Maximum zone-centre phonon frequency without LO shift, minimum optical phonon frequency, volume per atom and density for a set of crystals that contain oxygen

Calculations with PET-OMat-S, carried out in UPET 0.3.1, provide the maximum zone-centre phonon frequency without LO shift, minimum optical phonon frequency, volume per atom and density of the 15 crystals that contain oxygen listed in the table below.

```
crystal	structure	max. phonon at Γ, no LO shift (cm⁻¹)	min. optical phonon at Γ (cm⁻¹)	volume per atom (Å³)	density (g/cm³)
Ta2NbPO10	Pm	1238.7	-501.6	13.4	5.7
La2YAlO6	P4/mmm	820.2	-264.8	13.6	6.0
Hf2WSiO8	Imm2	805.6	-225.6	11.4	8.5
Y3MnO6	P-62m	561.7	-158.2	17.3	4.0
CrW3O12	P4	1002.3	-110.0	13.8	6.0
BaEuSn2O6	P4/mmm	697.0	-109.3	14.3	7.2
ZrTi2VO8	Cmm2	763.5	-100.8	11.2	4.5
Hf2NbGeO8	Amm2	724.8	-76.8	11.3	8.0
Ta3RuO8	Cmmm	744.4	-60.5	11.8	9.1
RuWO5	Pmma	790.4	89.8	11.8	7.3
LiRhO2	Fd-3m	502.6	111.5	9.8	6.0
Hf2VAlO8	I-4	794.7	122.1	10.5	7.4
MgZnO2	P3m1	516.4	131.7	12.3	4.1
Li2GaInO4	C2/m	538.5	143.4	10.3	5.3
PtO2	Pnnm	660.1	170.8	11.0	11.4
```

A tendency can be observed for the minimum optical phonon frequency to be lower in crystals whose volume per atom is larger, though not without exceptions. MgZnO2 departs from this tendency: its volume per atom is larger than that of ZrTi2VO8 (12.3 Å³ against 11.2 Å³), yet its minimum optical phonon frequency is higher (131.7 cm⁻¹ against -100.8 cm⁻¹). Another case of this kind concerns Y3MnO6 and Ta2NbPO10. Of the two, Y3MnO6 has the larger volume per atom, 17.3 Å³ as opposed to 13.4 Å³, whereas its minimum optical phonon frequency is higher: -158.2 cm⁻¹ against -501.6 cm⁻¹ for Ta2NbPO10.

The table lists the computed phonon frequencies. A negative value corresponds to an imaginary frequency, and from this it follows that the structure is not stable in this arrangement.